Entries: 7 crystals of space group R3m. Columns: minimum direct gap and effective hole mass, as calculated with MS2 in VASP. Before these runs, all structures were relaxed using PBEsol. The mean atomic mass is not a calculated result. It follows from the formula.

```
crystal     minimum direct gap (eV)  mean atomic mass (u)  hole mass (mₑ)
TiSiC2                        1.556                 24.99             1.4
B5As2P3                       3.065                 29.68             0.3
Y2Sc2GaN5                     1.464                 40.75             0.6
Ga3InP4                       1.521                 55.99             0.3
LiGaTeS                       1.914                 59.08             0.3
AlIn3SbP3                     0.645                 73.27             0.2
GePb4Te4Se                    0.503                149.08             0.2
```

The minimum direct gap ranges from 0.503 eV for GePb4Te4Se to 3.065 eV for B5As2P3. In most cases a higher mean atomic mass comes with a smaller minimum direct gap. The comparison between LiGaTeS and Y2Sc2GaN5 breaks the pattern. The mean atomic mass is 59.08 u for LiGaTeS and 40.75 u for Y2Sc2GaN5, but the minimum direct gap of LiGaTeS, 1.914 eV, is larger than the 1.464 eV found for Y2Sc2GaN5.